## Computed defect formation energy and maximum shift of a host atom for a set of oxygen interstitials

For 12 oxygen interstitials, the defect formation energy and maximum shift of a host atom were calculated with PBEsol using VASP, and the results are collected in the table below.

```
crystal,crystal structure,defect,defect formation energy (eV),max. shift of a host atom (Å)
Ir3Mo,Cu3Au type,"O interstitial, cell of 33 atoms",2.055,0.2
Hf2TiC3,P-3m1,"O interstitial, cell of 25 atoms",1.059,0.2
ScInCu2O4,R-3m,"O interstitial, cell of 33 atoms",-0.486,0.4
Zn4SiSnO8,I-4,"O interstitial, cell of 29 atoms",1.591,0.5
MgO,wurtzite,"O interstitial, cell of 49 atoms",1.232,0.7
AlInO3,P6_3/mmc,"O interstitial, cell of 31 atoms",1.992,0.8
MgZn3O4,Pm,"O interstitial, cell of 33 atoms",1.270,0.8
Zr3Si3N8,R3,"O interstitial, cell of 29 atoms",-1.715,0.8
MgZn5O6,P3m1,"O interstitial, cell of 37 atoms",1.531,0.8
MgZn4CdO6,Cm,"O interstitial, cell of 25 atoms",1.482,0.8
NbO2,I4_1/a,"O interstitial, cell of 25 atoms",2.204,1.2
Si3Sn2,R3m,"O interstitial, cell of 31 atoms",-1.900,1.8
```

In this table, the maximum shift of a host atom and the defect formation energy show no clear relationship. The highest defect formation energy in the table belongs to the O interstitial in NbO2, at 2.204 eV, and the lowest to the O interstitial in Si3Sn2, at -1.900 eV. The energies below are for neutral defects, taking the pure elements as the source and sink of the exchanged atoms.